## Results for crystals of three elements: densities of states near the Fermi level

We look at 10 crystals of three elements in this table. The densities of states near the Fermi level were calculated with LDA, using FLEUR. Before these calculations, the structures had been relaxed with PBEsol. Unlike the other columns, the mean atomic mass depends only on the formula.

```
crystal      structure  DOS within 0.2 eV of the Fermi level (states/eV per atom)  mean atomic mass (u)
NbRuSi    half-Heusler                                                      1.208                 74.02
Ni2CuSn           Amm2                                                      0.611                 74.91
Mn2AlB2           Cmmm                                                      0.644                 31.70
NiSiC     half-Heusler                                                      0.285                 32.93
Zr3NbC4          Pm-3m                                                      0.233                 51.83
In3AgSn             Cm                                                      0.418                114.21
BaNi2As2        I4/mmm                                                      0.746                 80.91
NbVO4            P-4m2                                                      0.441                 34.64
Cu4SbAs           P4mm                                                      0.320                 75.14
ZrTi2N3         I4/mmm                                                      0.372                 38.16
```

Knowing the density of states near the Fermi level of a crystal in this table does not tell you much about its mean atomic mass.